## Films that contain tin: mean nearest-neighbour distance, ionisation energy and electron affinity

Listed below are 16 films that contain tin with their mean nearest-neighbour distance, ionisation energy and electron affinity, as obtained from HSE06 calculations in the unnamed plane-wave code.

```
crystal           crystal structure    film  mean nearest-neighbour distance (Å)  ionisation energy (eV)  electron affinity (eV)
Sr2SnO4(110)                   Cmce  13.0 Å                                2.133                     6.2                     2.2
Zn2GeSnAs4(100)                 I-4  11.5 Å                                2.451                     5.4                     4.5
SnPb3O6(11-20)                  R-3  11.9 Å                                2.093                     5.7                     3.8
Sn2Te5(100)                    C2/m  17.5 Å                                2.842                     4.9                     3.7
SnO2(110)                      Pbcn   3.7 Å                                1.956                     8.9                     5.3
CdSn4Se5(110)                  I4/m  13.2 Å                                2.723                     4.5                     3.6
GeSn4Te5(100)                    I4   9.8 Å                                2.880                     4.7                     3.5
BeAg2SnS4(100)                  I-4  11.3 Å                                2.217                     6.0                     3.6
CaSnO3(10-11)                   R-3  18.2 Å                                2.076                     6.0                     2.2
Ba2Sn3O8(110)                  C2/m  11.4 Å                                2.108                     5.9                     2.3
Ag2SnSeS2(100)               Cmc2_1   6.1 Å                                2.410                     6.4                     3.8
Ca2SnO4(100)                   Pbam   5.7 Å                                2.100                     6.2                     3.4
MgSn2Pb2Se5(010)               Imm2  12.0 Å                                2.746                     4.5                     3.3
Cd2SiSnP4(100)                  I-4  14.4 Å                                2.361                     5.3                     3.8
Ag2SnTe2Se(010)              Cmc2_1  13.4 Å                                2.680                     5.4                     4.4
CdSnO3(11-20)                   R3c   5.5 Å                                2.044                     7.0                     4.7
```

In general, a higher ionisation energy goes with a smaller mean nearest-neighbour distance in this table, although the relation does not hold for every pair. An exception to this tendency is Ag2SnSeS2(100): its ionisation energy is higher than that of SnPb3O6(11-20) (6.4 eV against 5.7 eV), yet its mean nearest-neighbour distance is larger (2.410 Å against 2.093 Å). The mean nearest-neighbour distance ranges from 1.956 Å for SnO2(110) to 2.880 Å for GeSn4Te5(100).